Crystals that contain tantalum: densities of states near the Fermi level

For 9 crystals that contain tantalum, the densities of states near the Fermi level below were calculated with WC in ABINIT 10.8.3. The geometries come from an earlier relaxation with another method, PBE. Unlike the other columns, the mean atomic mass comes from the formula, not from the calculations.

| crystal | structure | DOS within 0.2 eV of the Fermi level (states/eV per atom) | mean atomic mass (u) |
|---|---|---|---|
| TaRu2Sn | Heusler | 1.21 | 125 |
| TaCoIrRu | Pmmm | 0.86 | 133 |
| Ta4B3 | R3m | 0.50 | 108 |
| HfTa2WSi4 | Pm | 0.48 | 105 |
| TaNbC2 | R-3m | 0.35 | 74 |
| Ta2NbC3 | Immm | 0.32 | 82 |
| Ta4C3 | R3m | 0.25 | 109 |
| Zr2TaC3 | I4/mmm | 0.24 | 67 |
| Ta2WCN2 | Amm2 | 0.14 | 98 |

Of these, TaRu2Sn has the highest density of states near the Fermi level (1.21 states/eV per atom) and Ta2WCN2 the lowest density of states near the Fermi level (0.14 states/eV per atom). Crystals with a higher density of states near the Fermi level mostly have a higher mean atomic mass. HfTa2WSi4 breaks this tendency: its density of states near the Fermi level is higher than that of Ta4C3 (0.48 states/eV per atom against 0.25 states/eV per atom), yet its mean atomic mass is lower (105 u against 109 u). Compare TaNbC2 with Ta2WCN2 as well. The density of states near the Fermi level of TaNbC2 is higher (0.35 states/eV per atom versus 0.14 states/eV per atom), while its mean atomic mass is lower (74 u versus 98 u), which is another exception. The 5 crystals that contain carbon have a mean density of states near the Fermi level of 0.26 states/eV per atom, the others one of 0.76 states/eV per atom.